The electron affinity, ionisation energy and band gap of the 14 films with (010) faces in the following table are calculated values, obtained with PBEsol as implemented in GPAW.

```
crystal        crystal structure              film  electron affinity (eV)  ionisation energy (eV)  band gap (eV)
Si2CN4(010)               P2_1/m             5.5 Å                    3.69                     6.0          2.353
Ga2Se3(010)                   Cc             5.8 Å                    4.15                     5.5          1.373
Ga3InP4(010)                  Cm             3.9 Å                    3.64                     5.5          1.847
RuAs2(010)                  Pnnm            12.3 Å                    4.86                     5.1          0.247
AlGa2As3(010)                 Cm             6.0 Å                    4.91                     5.1          0.194
Ga4As3P(010)                  Cm            10.1 Å                    4.31                     5.0          0.732
SiGe(010)                     Cm   3.9 Å, H-capped                    3.02                     5.0          1.955
SiSn(010)                     Cm   4.2 Å, H-capped                    2.99                     4.8          1.847
In3Sb2P(010)                Imm2            13.4 Å                    4.24                     4.6          0.343
Pb3SeS2(010)                Immm             6.0 Å                    3.08                     4.4          1.319
SiGe3(010)                  Imm2  13.1 Å, H-capped                    3.96                     4.3          0.308
ScAlN2(010)                   Cm             5.1 Å                    2.45                     4.3          1.817
Si3Ge(010)                    Cc   6.7 Å, H-capped                    3.70                     4.2          0.535
BaSnS2(010)               P2_1/c            12.1 Å                    2.05                     3.8          1.726
```

Among the entries, Si2CN4(010) has the largest band gap at 2.353 eV, while AlGa2As3(010) has the smallest, at 0.194 eV. In general, a larger band gap goes along with a smaller electron affinity in this set. The tendency does not hold for every pair. Si2CN4(010) has the larger band gap (2.353 eV against 1.726 eV for BaSnS2(010)), yet its electron affinity of 3.69 eV is larger than that of BaSnS2(010), at 2.05 eV.